# Calculated net spin moments per atom of crystals that contain chromium

For 15 crystals that contain chromium, the net spin moments per atom were computed with r2SCAN. The program used was VASP. The table summarises the results. The crystal structures used here had previously been relaxed with PBE+U. The mean atomic mass is included for comparison. It is fixed by the formula and is not a computed result.

<table>
<tr><th>crystal</th><th>mean atomic mass (u)</th><th>net moment per atom (μB)</th></tr>
<tr><td>SrCrGeO5 (C2/c)</td><td>37</td><td>0.250</td></tr>
<tr><td>Cr3CoAg3O8 (C2/m)</td><td>44</td><td>0.134</td></tr>
<tr><td>Na3V3CrO8 (C2/m)</td><td>27</td><td>0.123</td></tr>
<tr><td>Ca2CrO3F (P4/nmm)</td><td>28</td><td>0.000</td></tr>
<tr><td>NaVCrO4 (Pnma)</td><td>27</td><td>0.571</td></tr>
<tr><td>SrCrNiO4 (Pmmn)</td><td>37</td><td>0.411</td></tr>
<tr><td>Sr3CrInO6 (R-3c)</td><td>48</td><td>0.000</td></tr>
<tr><td>RbKCrF6 (P6_3mc)</td><td>32</td><td>0.222</td></tr>
<tr><td>K2Cr6O13 (C2/m)</td><td>28</td><td>0.571</td></tr>
<tr><td>LiCrGe2O6 (C2/c)</td><td>30</td><td>0.300</td></tr>
<tr><td>CrFeTeO6 (P4_2nm)</td><td>37</td><td>0.222</td></tr>
<tr><td>K2MnCrF10 (Pmc2_1)</td><td>27</td><td>0.357</td></tr>
<tr><td>MnCr4O10 (C2/m)</td><td>28</td><td>0.733</td></tr>
<tr><td>CrAgMo3O8 (Cm)</td><td>44</td><td>0.693</td></tr>
<tr><td>MgCrFeO4 (C2/c)</td><td>28</td><td>0.000</td></tr>
</table>

Knowing the net spin moment per atom of a crystal in this table does not allow a reliable guess at its mean atomic mass.